Calculations with PBEsol in SIESTA give the density of states near the Fermi level, maximum atomic spin moment and work function of the 9 films that contain manganese shown in the table. Structural relaxation preceded the calculations and was done with PBE.

```
crystal            crystal structure                     film  DOS within 0.2 eV of the Fermi level (states/eV per atom)  max. spin moment of an atom (μB)  work function (eV)
Mn2TeS(11-20)                    R3m                    6.3 Å                                                      0.484                               4.7               4.965
MnCdTe2(10-10)                 P-3m1                    7.3 Å                                                      0.340                               4.3               4.891
Mn3Cu2O5(001)                      –  11 Å, Cu at the surface                                                      0.395                               4.3               4.616
MnInNi2(110)                 Heusler                    8.6 Å                                                      0.656                               4.1               4.336
MnNi3(111)                Cu3Au type                    4.1 Å                                                      1.210                               3.7               4.587
Mn4Al6Co5Ni5(110)                  –  10 Å, Mn at the surface                                                      0.669                               3.6               4.478
MnGa(110)                     P4/mmm                   11.5 Å                                                      0.642                               3.5               4.473
MnFe6(100)                      C2/m                    4.4 Å                                                      1.381                               2.9               3.916
MnSi(001)                      P2_13                    4.5 Å                                                      0.647                               2.9               4.311
```

In most cases the maximum atomic spin moment is larger where the work function is larger. Mn4Al6Co5Ni5(110) departs from this: its work function is larger than that of MnInNi2(110) (4.478 eV against 4.336 eV), yet its maximum atomic spin moment is smaller (3.6 μB against 4.1 μB). Among these crystals the work function is largest for Mn2TeS(11-20) (4.965 eV) and smallest for MnFe6(100) (3.916 eV).